**Net spin moment per atom and mean nearest-neighbour distance for a set of crystals that contain oxygen**

This table gives the net spin moment per atom and mean nearest-neighbour distance of 19 crystals that contain oxygen. The figures were calculated, using PBE within VASP. We include the mean atomic mass for comparison, but it is derived from the formula rather than from the calculations.

| crystal | structure | net moment per atom (μB) | mean atomic mass (u) | mean nearest-neighbour distance (Å) |
|---|---|---|---|---|
| SrCaScRuO6 | R3 | 0.300 | 37 | 2.07 |
| LaFeO3 | P3m1 | 1.000 | 49 | 2.10 |
| Sr2RuSnO6 | C2/m | 0.200 | 49 | 2.12 |
| Sr2ZrRuO6 | I4/m | 0.200 | 46 | 2.14 |
| Ti2NbVO8 | C2/m | 0.167 | 31 | 1.98 |
| CoO | I-4m2 | 0.000 | 37 | 1.94 |
| Ca2VAsO6 | I4/m | 0.199 | 30 | 1.99 |
| Mg2ZnCuO4 | Amm2 | 0.125 | 30 | 1.96 |
| SrDyCdSbO6 | F-43m | 0.526 | 58 | 2.20 |
| Ni3O2F4 | Pmn2_1 | 0.450 | 32 | 1.93 |
| YTi4Cu3O12 | Im-3 | 0.100 | 33 | 2.01 |
| Ru2PbAs2H2O10 | C2/m | 0.118 | 42 | 1.65 |
| VWO4 | P2_1/c | 0.388 | 50 | 1.97 |
| Ba2TiRuO6 | C2/m | 0.193 | 52 | 2.14 |
| CrCoO3 | R3c | 0.000 | 32 | 1.93 |
| MnAs2O6 | P-31m | 0.556 | 33 | 1.91 |
| BaCaMn2O6 | Fm-3m | 0.600 | 38 | 2.10 |
| CdCuSn2O4 | Amm2 | 0.123 | 60 | 2.10 |
| MnCoO3 | R-3 | 1.199 | 32 | 1.93 |

The 3 crystals that contain manganese have a mean net spin moment per atom of 0.785 μB, the others a mean of 0.256 μB. Knowing the net spin moment per atom of a crystal here tells us little about its mean nearest-neighbour distance.